**Computed surface energy and density of states near the Fermi level of films that contain magnesium**

Calculations with r2SCAN in the unnamed plane-wave code supply the surface energy and density of states near the Fermi level of 9 films that contain magnesium, and the table collects the results.

| crystal | crystal structure | film | surface energy (J/m²) | DOS within 0.2 eV of the Fermi level (states/eV per atom) |
|---|---|---|---|---|
| Mg2Sc6O(111) | Fm-3m | 10.4 Å | 1.27 | 1.0 |
| Mg2ZnAg(110) | Heusler | 7.0 Å | 0.87 | 0.4 |
| MgNi2Sn(110) | Heusler | 12.9 Å | 1.10 | 0.5 |
| Mg2ZnSi2(001) | P2/c | 10.0 Å | 0.76 | 0.1 |
| MgSc(110) | CsCl type | 12.6 Å | 1.17 | 1.3 |
| MgSi(010) | P-1 | 17.3 Å | 0.77 | 0.2 |
| MgCu4P2(001) | P4_2/mnm | 5.6 Å | 1.04 | 0.3 |
| MgSc2N(10-10) | P6_3/mmc | 13.9 Å | 1.48 | 0.9 |
| Mg3ZnIn2(010) | P-62m | 19.9 Å | 0.61 | 0.3 |

A general trend links the two properties, in that a higher density of states near the Fermi level usually comes with a higher surface energy. Compare MgSc(110) with MgSc2N(10-10): MgSc(110) has the higher density of states near the Fermi level, 1.3 states/eV per atom against 0.9 states/eV per atom, while its surface energy of 1.17 J/m² is lower than the 1.48 J/m² of MgSc2N(10-10). The 3 crystals that contain scandium have a mean density of states near the Fermi level of 1.1 states/eV per atom, compared with 0.3 states/eV per atom for the remaining ones.